**Computed values: formation energy and volume per atom of crystals that contain tantalum**

This table holds calculated formation energy and volume per atom for 8 crystals that contain tantalum. The method was PBE, run in GPAW.

| crystal | formation energy (eV/atom) | volume per atom (Å³) |
|---|---|---|
| TiTaW2 (Pmmm) | -0.010 | 16.59 |
| HfTaV4 (R-3m) | -0.034 | 15.81 |
| TaCo2Mo (Cmmm) | -0.040 | 13.56 |
| TiTaGe2 (P4mm) | -0.296 | 16.77 |
| ZrTa3Si2 (Pmc2_1) | -0.602 | 16.95 |
| TaB2 (P6_3/mmc) | -0.668 | 9.83 |
| Ta2NbN3 (P-62c) | -1.148 | 10.91 |
| Rb2TaNbO6 (I4mm) | -2.546 | 17.00 |

Knowing the volume per atom of a crystal here does not help to guess its formation energy. The highest formation energy belongs to TiTaW2, with -0.010 eV/atom. The lowest formation energy belongs to Rb2TaNbO6, with -2.546 eV/atom.